Calculated volume per atom, maximum zone-centre phonon frequency without LO shift and formation energy for crystals of space group P2/m

For 14 crystals of space group P2/m, the volume per atom, maximum zone-centre phonon frequency without LO shift and formation energy were calculated with PBE+D3(BJ) using VASP, and the results are collected in the table.

<table>
<tr><th>crystal</th><th>volume per atom (Å³)</th><th>max. phonon at Γ, no LO shift (cm⁻¹)</th><th>formation energy (eV/atom)</th></tr>
<tr><td>GeSeS</td><td>20.841</td><td>343.66</td><td>−0.2375</td></tr>
<tr><td>GeSnSe2S2</td><td>22.652</td><td>323.63</td><td>−0.3284</td></tr>
<tr><td>GeSnS4</td><td>20.920</td><td>360.61</td><td>−0.4154</td></tr>
<tr><td>NbPtSe2S2</td><td>20.395</td><td>316.54</td><td>−0.5435</td></tr>
<tr><td>ZrPtSn2Se8</td><td>24.507</td><td>232.11</td><td>−0.5522</td></tr>
<tr><td>TaBiBr8</td><td>31.948</td><td>245.62</td><td>−0.9789</td></tr>
<tr><td>HfTaSe4</td><td>22.384</td><td>245.24</td><td>−1.0391</td></tr>
<tr><td>ZrHfTe2Se2</td><td>26.490</td><td>223.02</td><td>−1.0877</td></tr>
<tr><td>MgZnBr4</td><td>25.721</td><td>284.18</td><td>−1.3706</td></tr>
<tr><td>HfSeS</td><td>22.942</td><td>310.42</td><td>−1.5134</td></tr>
<tr><td>CaCdH4O4</td><td>10.319</td><td>3709.38</td><td>−1.5195</td></tr>
<tr><td>HfTiS4</td><td>19.789</td><td>346.84</td><td>−1.5339</td></tr>
<tr><td>Hf3TiS8</td><td>20.697</td><td>341.55</td><td>−1.6122</td></tr>
<tr><td>CaZnCl4</td><td>24.322</td><td>286.41</td><td>−1.8204</td></tr>
</table>

In this set, the volume per atom was largest for TaBiBr8, with 31.948 Å³, and smallest for CaCdH4O4, with 10.319 Å³. A larger volume per atom tended to go with a lower maximum zone-centre phonon frequency without LO shift in this set. Against this tendency, GeSnS4 had a larger volume per atom than NbPtSe2S2 (20.920 Å³ against 20.395 Å³) but a maximum zone-centre phonon frequency without LO shift that was higher (360.61 cm⁻¹ against 316.54 cm⁻¹).